For 11 crystals of space group P3m1 that contain sulfur, the band gap, formation energy and lattice parameter a were calculated with PW91 using GPAW 26.7.0, and the results are collected in the following table.

| crystal | band gap (eV) | formation energy (eV/atom) | a (Å) |
|---|---|---|---|
| Mg4TeSeS2 | 1.43 | -1.26 | 4.23 |
| Zn4TeSeS2 | 0.24 | -0.67 | 4.02 |
| ZnCd2SeS2 | 0.59 | -0.66 | 4.12 |
| Cd2SeS | 0.65 | -0.65 | 4.28 |
| Cd4TeSeS2 | 0.00 | -0.58 | 4.34 |
| ZnSn2SeS2 | 1.23 | -0.44 | 3.87 |
| Mn2SeS | 0.00 | -0.40 | 4.09 |
| ZnHg2SeS2 | 0.00 | -0.35 | 4.15 |
| Cr2SeS | 0.00 | -0.28 | 3.98 |
| Ni2SeS | 0.00 | -0.28 | 3.67 |
| Hg4TeSeS2 | 0.00 | -0.17 | 4.40 |

In this table, the formation energy and the lattice parameter a show no clear relation to each other. The mean lattice parameter a is 4.25 Å among the 4 crystals that contain tellurium and 4.02 Å among those that do not.

The lattice parameter a increases steadily along the series Zn4TeSeS2 4.02 Å, Cd4TeSeS2 4.34 Å, Hg4TeSeS2 4.40 Å, in which one element is replaced by the next one down its group. The largest lattice parameter a in the table belongs to Hg4TeSeS2 (4.40 Å), while Ni2SeS has the smallest (3.67 Å).

As a rule, PW91 gives band gaps that are smaller than those found by measurement.